Here we collect the volume per atom and maximum zone-centre phonon frequency without LO shift of 8 crystals of four elements. The values come from calculations with PBE, run in VASP.

```
crystal,structure,volume per atom (Å³),"max. phonon at Γ, no LO shift (cm⁻¹)"
SrCaTi2O6,Amm2,12.02,779.5
ZrTiPb2O6,R3m,13.87,766.3
KLaHf2O6,Amm2,14.10,753.1
ScTaN2F2,P-4m2,11.57,607.5
LiZnPS4,I-4,21.92,526.4
AlGa3SbP3,Amm2,23.07,428.4
Al2GaInSb4,P-42m,31.64,305.9
RbCd2AsS,I-4m2,33.20,284.5
```

RbCd2AsS has the largest volume per atom in the table, 33.20 Å³. ScTaN2F2 has the smallest, 11.57 Å³. In most cases, a larger volume per atom comes with a lower maximum zone-centre phonon frequency without LO shift. ZrTiPb2O6 and ScTaN2F2 go against this trend. ZrTiPb2O6 has the larger volume per atom of the two, 13.87 Å³ against 11.57 Å³. Yet its maximum zone-centre phonon frequency without LO shift is higher: 766.3 cm⁻¹ against 607.5 cm⁻¹.